Below are the minimum optical phonon frequency and lattice parameter a of 7 crystals of space group Pm-3m that contain nitrogen, all computed with PBE using the unnamed plane-wave code.

| crystal | min. optical phonon at Γ (cm⁻¹) | a (Å) |
|---|---|---|
| Zr3InN4 | 134.0 | 4.6447 |
| Hf3InN4 | 117.3 | 4.6095 |
| Sc3HfN4 | 192.6 | 4.5124 |
| Ti3InN4 | 127.0 | 4.3818 |
| Cr3InN4 | -206.9 | 4.3459 |
| V3InN4 | -142.7 | 4.3214 |
| ScAl3N4 | 249.5 | 4.2159 |

At 249.5 cm⁻¹, the minimum optical phonon frequency of ScAl3N4 is the highest in the table. At -206.9 cm⁻¹, that of Cr3InN4 is the lowest. The lattice parameter a says little about the minimum optical phonon frequency in this set of crystals. Down the group, the minimum optical phonon frequency goes up at some steps and down at others: Ti3InN4 127.0 cm⁻¹, Zr3InN4 134.0 cm⁻¹, Hf3InN4 117.3 cm⁻¹. In this table a negative frequency denotes an imaginary mode. Its presence means the structure is unstable as given.